### Maximum zone-centre phonon frequency without LO shift and static permittivity for a set of crystals that contain oxygen

The following values of maximum zone-centre phonon frequency without LO shift and static permittivity were computed for 9 crystals that contain oxygen. All calculations were performed with PBE in Quantum ESPRESSO 7.5.

| crystal | max. phonon at Γ, no LO shift (cm⁻¹) | static relative permittivity |
|---|---|---|
| SiO2 (R32) | 1122.98 | 3.6 |
| Li2CO3 (C2/c) | 1436.88 | 5.5 |
| MgSiO3 (C2/c) | 1036.48 | 7.1 |
| MgCO3 (R-3c) | 1414.38 | 7.2 |
| MgZnO2 (Pmn2_1) | 530.83 | 7.9 |
| TiO2 (P3_121) | 954.98 | 8.5 |
| KLi6BiO6 (R-3m) | 552.89 | 10.9 |
| LiNbO2 (P6_3/mmc) | 687.50 | 15.8 |
| BiVO4 (I4_1/amd) | 843.34 | 45.3 |

- A tendency can be seen in the table: where the static permittivity is higher, the maximum zone-centre phonon frequency without LO shift is usually lower.
- An exception to this is found in BiVO4 and MgZnO2. The static permittivity of BiVO4 is higher (45.3 against 7.9), yet its maximum zone-centre phonon frequency without LO shift is higher, at 843.34 cm⁻¹ compared with 530.83 cm⁻¹.
- With static permittivity values of 7.1 and 7.2, MgSiO3 and MgCO3 are nearly matched, but the maximum zone-centre phonon frequency without LO shift of MgSiO3 (1036.48 cm⁻¹) differs clearly from that of MgCO3 (1414.38 cm⁻¹).
- The highest maximum zone-centre phonon frequency without LO shift in the table is found for Li2CO3, at 1436.88 cm⁻¹, and the lowest maximum zone-centre phonon frequency without LO shift for MgZnO2, at 530.83 cm⁻¹.